We calculated the band gaps of 9 crystals that contain bromine. The method was HSE06, and the program was the unnamed code. The results fill the table below. A separate method, rVV10, was used earlier to relax the crystal structures. No calculation went into the mean atomic mass. The formula determines it.

```
crystal   structure  band gap (eV)  mean atomic mass (u)
PbBr2          R-3m            3.4                 122.3
CdGe2Br6      P-3m1            3.0                  81.9
CrBr3           R-3            2.8                  72.9
HgGe2Br6      P-3m1            2.5                  91.7
MnBrN         P-6m2            1.9                  49.6
TcBrN         P-6m2            0.0                  63.6
ReBrN         P-6m2            0.0                  93.4
WBrN          P-6m2            0.0                  92.6
OsBrN         P-6m2            0.0                  94.7
```

Group the crystals by whether they contain nitrogen. The 5 that do have a mean band gap of 0.4 eV. The others have 2.9 eV. The band gap and the mean atomic mass vary here without a clear connection.